### Calculated density of states near the Fermi level and work function of films with (10-10) faces that contain carbon

Listed here are 6 films with (10-10) faces that contain carbon with their density of states near the Fermi level and work function. All values were calculated with LDA in CP2K. All calculations use structures relaxed beforehand with PBE.

```
crystal        crystal structure    film  DOS within 0.2 eV of the Fermi level (states/eV per atom)  work function (eV)
Zr2CO(10-10)                R-3m   3.8 Å                                                        0.6               3.603
V2AlC(10-10)            P6_3/mmc  12.6 Å                                                        0.8               4.020
Ti3CN2(10-10)              P-3m1   5.2 Å                                                        0.5               4.067
TiAlC2(10-10)               R-3m   3.6 Å                                                        0.4               4.226
Zr2CN(10-10)                R-3m   4.7 Å                                                        0.6               4.439
V3CN2(10-10)               P-3m1   5.1 Å                                                        0.6               4.745
```

At 0.8 states/eV per atom, the density of states near the Fermi level of V2AlC(10-10) is the highest in the table, while TiAlC2(10-10) has the lowest, 0.4 states/eV per atom. The density of states near the Fermi level and the work function show no clear relation in this table.